So what's in the table: 10 crystals that contain palladium, with degree of spin polarisation near the Fermi level, net spin moment per atom and density of states near the Fermi level for each, worked out using PBE in VASP. The geometries come from an earlier relaxation with PBEsol.

```
crystal       structure  degree of spin polarisation (%)  net moment per atom (μB)  DOS within 0.2 eV of the Fermi level (states/eV per atom)
Fe4Co3Pd         P4/mmm                             59.2                       2.1                                                       0.69
FeCo2Pd            Pmmm                             68.1                       1.6                                                       0.95
Fe2Co3Pd3         P-4m2                             62.7                       1.5                                                       0.72
Co3Pd              Imm2                             70.0                       1.4                                                       0.91
FeNiPdPt           Pmmm                             55.8                       1.2                                                       0.88
Co2Ni2Pd           R-3m                             73.0                       1.0                                                       1.23
CoNiPd2              Cm                             74.8                       0.8                                                       1.15
Ni3Pd4             R-3m                             68.7                       0.5                                                       1.56
In2Co3Pd3Bi2       Pmm2                             24.1                       0.3                                                       0.73
Co3Pd3Si2Ge         P-6                             49.4                       0.2                                                       0.90
```

In most cases, a crystal with a higher degree of spin polarisation near the Fermi level also has a higher density of states near the Fermi level. Fe2Co3Pd3 and Co3Pd3Si2Ge don't follow the trend. The degree of spin polarisation near the Fermi level of Fe2Co3Pd3 is 62.7 %, that of Co3Pd3Si2Ge 49.4 %, yet Fe2Co3Pd3 has the lower density of states near the Fermi level: 0.72 states/eV per atom against 0.90 states/eV per atom.

Calculations like these don't tell us whether all of these crystals can actually be made. Some of them exist only on paper.